Data on crystals of the CdI2 type: density of states near the Fermi level and Fermi velocity

Calculations with PBEsol in Elk 10.4.9 provided the density of states near the Fermi level and Fermi velocity for the 7 crystals of the CdI2 type in the following table. The crystal structures were relaxed with PBE+D3(BJ) before these calculations. The column of mean atomic mass derives from the chemical formula rather than from the calculations.

| crystal | mean atomic mass (u) | DOS within 0.2 eV of the Fermi level (states/eV per atom) | mean Fermi velocity (×10⁵ m/s) |
|---|---|---|---|
| PtSe2 | 117.7 | 0.24 | 4.7 |
| TiSe2 | 68.6 | 0.32 | 4.3 |
| ZrTe2 | 115.5 | 0.34 | 5.4 |
| WS2 | 82.7 | 0.39 | 4.4 |
| TaS2 | 81.7 | 0.46 | 5.7 |
| VSe2 | 69.6 | 0.77 | 3.2 |
| RuS2 | 55.1 | 1.26 | 2.4 |

Of all entries, TaS2 has the highest Fermi velocity (5.7 ×10⁵ m/s) and RuS2 the lowest (2.4 ×10⁵ m/s). On the whole, the mean atomic mass follows the Fermi velocity, with a higher Fermi velocity usually accompanied by a higher mean atomic mass. For TaS2 and PtSe2, the tendency is reversed. Although TaS2 has the higher Fermi velocity (5.7 ×10⁵ m/s against 4.7 ×10⁵ m/s), its mean atomic mass of 81.7 u is lower than that of PtSe2, 117.7 u.